# Calculated minimum direct gaps for crystals of space group R3

The values of minimum direct gaps below were calculated, not measured. They cover 8 crystals of space group R3 and were obtained with PBEsol in FLEUR. The crystal structures were relaxed beforehand with LDA. The mean atomic mass is not a result of the calculations. It follows from the formula.

\begin{tabular}{lrr}
\hline
crystal & mean atomic mass (u) & minimum direct gap (eV) \\
\hline
SrSc2TiO6 & 32 & 3.5 \\
Sc2AlInO6 & 33 & 3.8 \\
LuGaIn2O6 & 57 & 2.3 \\
AlGaIn2O6 & 42 & 2.5 \\
YAl3O6 & 27 & 5.2 \\
Fe3RuC4 & 40 & 0.5 \\
ScGaIn2O6 & 44 & 2.7 \\
GaIn2BiO6 & 60 & 2.4 \\
\hline
\end{tabular}

Crystals with a larger minimum direct gap mostly have a lower mean atomic mass. One exception involves ScGaIn2O6 and Fe3RuC4. Of the two, ScGaIn2O6 has the larger minimum direct gap, 2.7 eV to 0.5 eV. Its mean atomic mass, at 44 u, is higher than the 40 u of Fe3RuC4. For the minimum direct gap, Fe3RuC4 marks the low end of the table and YAl3O6 the high end.